A comparison of minimum direct gaps in crystals that contain indium

Calculations with HSE06@PBE in GPAW provided the minimum direct gaps of 19 crystals that contain indium, which are presented in the following table. The calculations were performed on structures that had been relaxed with LDA beforehand. The column for mean atomic mass is derived from the chemical formulae rather than from the calculations.

\begin{tabular}{lrr}
\hline
crystal & mean atomic mass (u) & minimum direct gap (eV) \\
\hline
InAlSb2 (R3m) & 96.3 & 1.3 \\
GaInO3 (R3c) & 46.5 & 3.6 \\
YInAg2Te4 (I-4) & 116.2 & 1.9 \\
AlInO3 (C2/m) & 38.0 & 4.0 \\
GaInP2 (Pmn2\_1) & 61.6 & 1.8 \\
Al5InN6 (R3) & 27.8 & 4.3 \\
Al2InP3 (I-4m2) & 43.6 & 2.5 \\
Al2In2SbAs3 (Pm) & 78.8 & 1.1 \\
AlInS3 (P6\_3/mmc) & 47.6 & 2.4 \\
AlGa2InAs4 (Cm) & 72.6 & 1.3 \\
Al2In2As3P (Pm) & 67.4 & 1.6 \\
Ga7InP8 (P3m1) & 53.2 & 1.7 \\
Al4InBN6 (P3m1) & 26.5 & 2.6 \\
In2Se3 (P6\_1) & 93.3 & 1.8 \\
GaInP2 (P3m1) & 61.6 & 1.5 \\
AlInAsP (R3m) & 61.9 & 1.6 \\
In2Si3O9 (P6\_3/mcm) & 32.7 & 4.2 \\
Al5InSb6 (P31m) & 81.7 & 1.5 \\
AlInSbP (Pm) & 73.6 & 0.8 \\
\hline
\end{tabular}

The largest minimum direct gap in the table belongs to Al5InN6, with 4.3 eV. At the other end of the range lies AlInSbP, with 0.8 eV. In the majority of cases, the crystals of higher mean atomic mass are those of smaller minimum direct gap. YInAg2Te4 and GaInP2 (P3m1) go against this tendency. YInAg2Te4 has the higher mean atomic mass of the two (116.2 u against 61.6 u). Yet its minimum direct gap is larger: 1.9 eV against 1.5 eV. Another departure is seen for In2Se3 relative to AlGa2InAs4, where a higher mean atomic mass of 93.3 u, against 72.6 u, is accompanied by a minimum direct gap that is larger (1.8 eV as opposed to 1.3 eV for AlGa2InAs4).